### Work function, mean nearest-neighbour distance and surface energy of films with (001) faces: calculated values

For 8 films with (001) faces, the work function, mean nearest-neighbour distance and surface energy were computed at the PBE level with Quantum ESPRESSO. The values are given in the table.

| crystal | crystal structure | film | work function (eV) | mean nearest-neighbour distance (Å) | surface energy (J/m²) |
|---|---|---|---|---|---|
| Zr2HfN3(001) | Immm | 9.7 Å | 2.8 | 2.208 | 2.44 |
| In2B(001) | Pnnm | 7.6 Å | 3.9 | 2.302 | 0.64 |
| In(001) | fcc | 21.6 Å | 3.9 | 3.358 | 0.33 |
| CrTe(001) | rock salt | 17.2 Å | 4.1 | 2.825 | 0.31 |
| MnSi(001) | P2_13 | 9.1 Å | 4.3 | 2.333 | 2.04 |
| CoGe(001) | P2_13 | 9.3 Å | 4.5 | 2.364 | 1.30 |
| Mo3Si4Ge2(001) | C2/m | 18.6 Å | 4.5 | 2.590 | 1.74 |
| CoSi(001) | P2_13 | 4.4 Å | 4.6 | 2.288 | 1.87 |

Crystals with a larger mean nearest-neighbour distance mostly showed a lower surface energy. The comparison of Mo3Si4Ge2(001) with In2B(001) ran counter to this: a mean nearest-neighbour distance of 2.590 Å against 2.302 Å came with a surface energy of 1.74 J/m² against 0.64 J/m², so the surface energy of Mo3Si4Ge2(001) was higher. Despite a similar mean nearest-neighbour distance, 2.302 Å for In2B(001) and 2.288 Å for CoSi(001), their surface energy differed markedly, at 0.64 J/m² and 1.87 J/m².